# Overview of the defect formation energy and maximum gap near the Fermi level of zinc vacancies

The table below lists the defect formation energy and maximum gap near the Fermi level of 16 zinc vacancies, which I calculated with PBEsol in GPAW 26.7.0.

```
crystal      crystal structure                                                                                        defect  defect formation energy (eV)  max. gap near the Fermi level (eV)
K4ZnP2                    R-3m                          Zn vacancy, +1% biaxial strain in the (0001) plane, cell of 27 atoms                           1.8                               0.877
ZnHgS2                      Cm                       Zn vacancy, +0.5% biaxial strain in the (10-10) plane, cell of 31 atoms                           3.4                               0.649
Zn2SeS                     R3m                                           Zn vacancy (next to 3 S and 1 Se), cell of 27 atoms                           3.6                               1.709
Zn3HgTe2Se2               Pmm2                                                    Zn vacancy (site 3 of 3), cell of 31 atoms                           2.4                               0.393
Zn5Te3Se2                  R3m                                                    Zn vacancy (site 1 of 5), cell of 29 atoms                           2.6                               1.041
MgZn2Te3                  P3m1                                                    Zn vacancy (site 1 of 2), cell of 23 atoms                           2.4                               1.297
Zn3CdS4                   P3m1                                                    Zn vacancy (site 2 of 3), cell of 31 atoms                           4.0                               1.541
MgZnSiO4                  Imma                                                                  Zn vacancy, cell of 27 atoms                           5.1                               3.452
MgZn2O3                  I-4m2                                                                  Zn vacancy, cell of 29 atoms                           5.9                               1.660
Zn2Cd2TeSe3               P3m1                                          Zn vacancy (next to 1 Se and 3 Te), cell of 31 atoms                           2.4                               0.511
MgZn6Te7                   R3m                                                    Zn vacancy (site 2 of 6), cell of 41 atoms                           2.3                               0.973
Mg3Zn2O5                  C2/m                                                                  Zn vacancy, cell of 29 atoms                           4.7                               2.907
Zn2TeSe                   P3m1  Zn vacancy (next to 1 Se and 3 Te), +3% biaxial strain in the (0001) plane, cell of 35 atoms                           2.5                               0.454
Zn4Te3Se                 P-4m2                                                   Zn vacancy (next to 4 Te), cell of 31 atoms                           2.2                               1.053
MgZn4O5                     Cm                                                    Zn vacancy (site 1 of 4), cell of 29 atoms                           5.7                               1.311
Zn2HgTe2Se               I-4m2                                                                  Zn vacancy, cell of 29 atoms                           2.1                               0.376
```

Crystals with a higher defect formation energy tend to have a larger maximum gap near the Fermi level as well, although the trend is not without exceptions. The tendency does not hold for the Zn vacancy in Zn2TeSe and the Zn vacancy in Zn4Te3Se. The defect formation energy of the Zn vacancy in Zn2TeSe is higher (2.5 eV, against 2.2 eV for the Zn vacancy in Zn4Te3Se). Its maximum gap near the Fermi level is smaller (0.454 eV, against 1.053 eV). Averaged over the 4 crystals that contain oxygen, the maximum gap near the Fermi level is 2.333 eV. For the remaining crystals, the mean is 0.906 eV. Each defect is neutral. Atoms added or removed are exchanged with the pure elements, and the energies are given on that basis.